Degree of spin polarisation near the Fermi level and density of states near the Fermi level of crystals that contain aluminium

This table lists the degree of spin polarisation near the Fermi level and density of states near the Fermi level of 9 crystals that contain aluminium. The values were calculated with PBE in Quantum ESPRESSO 7.5. The mean atomic mass follows from the formula alone. No calculation was needed for it.

| crystal | mean atomic mass (u) | degree of spin polarisation (%) | DOS within 0.2 eV of the Fermi level (states/eV per atom) |
|---|---|---|---|
| YTiAl2O6 (P-3m1) | 28.67 | 100 | 0.27 |
| HfCr2AlN4 (P2/m) | 45.69 | 72 | 0.18 |
| Al5Co3Ni2 (P-6m2) | 42.91 | 58 | 0.89 |
| Al5Co2Ir3 (C2/m) | 82.94 | 42 | 0.37 |
| Al2CoCu2 (R3m) | 48.00 | 40 | 0.69 |
| AlCo (C2/m) | 42.96 | 25 | 0.70 |
| Ti3Al2Cu (P2/m) | 43.52 | 8 | 1.02 |
| VAlCoCu (P4mm) | 50.10 | 8 | 0.84 |
| Al2CoNi (Cmcm) | 42.90 | 6 | 0.71 |

When the degree of spin polarisation near the Fermi level is higher, the density of states near the Fermi level is usually lower. One exception can be seen when Al5Co3Ni2 is compared with AlCo. Al5Co3Ni2 has the higher degree of spin polarisation near the Fermi level, 58 % against 25 %. But its density of states near the Fermi level is higher, 0.89 states/eV per atom against 0.70 states/eV per atom. The table spans values of the degree of spin polarisation near the Fermi level from 6 % to 100 %. The top value is found for YTiAl2O6. The bottom value is found for Al2CoNi.